Calculated effective electron mass, mean nearest-neighbour distance and formation energy for crystals that contain zinc

For 17 crystals that contain zinc, the table reports the effective electron mass, mean nearest-neighbour distance and formation energy. These are calculated values: GPAW was used with PBEsol throughout. The column with the mean atomic mass is derived from the formula of each crystal rather than calculated.

```
crystal            electron mass (mₑ)  mean nearest-neighbour distance (Å)  formation energy (eV/atom)  mean atomic mass (u)
ZnSnP2 (I-42d)                   0.07                                2.400                       -0.19                  61.5
ZnGa2Te4 (I-4)                   0.33                                2.635                       -0.34                 102.2
Zn2AlCuTe4 (Aem2)                0.10                                2.565                       -0.34                  91.5
K4ZnSb2 (C222_1)                 0.19                                3.074                       -0.40                  66.5
ZnCdTeSe (Pmm2)                  0.07                                2.559                       -0.48                  96.1
Zn2Cd2TeSe3 (Cm)                 0.06                                2.529                       -0.52                  90.0
Zn3CdTeSe3 (R3m)                 0.08                                2.500                       -0.56                  84.1
Zn3HgSe2S2 (P3m1)                0.09                                2.401                       -0.58                  77.3
Zn3HgSeS3 (P3m1)                 0.11                                2.364                       -0.61                  71.5
ZnCd4Se3S2 (Cm)                  0.08                                2.487                       -0.61                  81.6
Zn4TeSe2S (Cm)                   0.11                                2.398                       -0.61                  72.4
ZnInCdCuS4 (I-4)                 0.09                                2.347                       -0.62                  60.5
ZnGa2S4 (I-4)                    0.21                                2.308                       -0.75                  47.6
MgZnSe2 (Fd-3m)                  0.22                                2.663                       -0.81                  61.9
Mg3ZnS3O (Amm2)                  0.26                                2.148                       -1.50                  31.3
ZnCdSiGeO6 (R3)                  0.25                                1.879                       -1.85                  37.4
ZrTiZn2O6 (R3)                   0.91                                1.917                       -2.50                  36.6
```

The largest mean nearest-neighbour distance in the table belongs to K4ZnSb2, at 3.074 Å. The smallest belongs to ZnCdSiGeO6, at 1.879 Å. In most cases, a crystal whose mean atomic mass is higher also has a mean nearest-neighbour distance that is larger, although there are exceptions. Not every pair follows the trend. Zn2Cd2TeSe3, whose mean atomic mass is higher than that of K4ZnSb2 (90.0 u versus 66.5 u), has a mean nearest-neighbour distance of 2.529 Å, which is smaller than the 3.074 Å found for K4ZnSb2.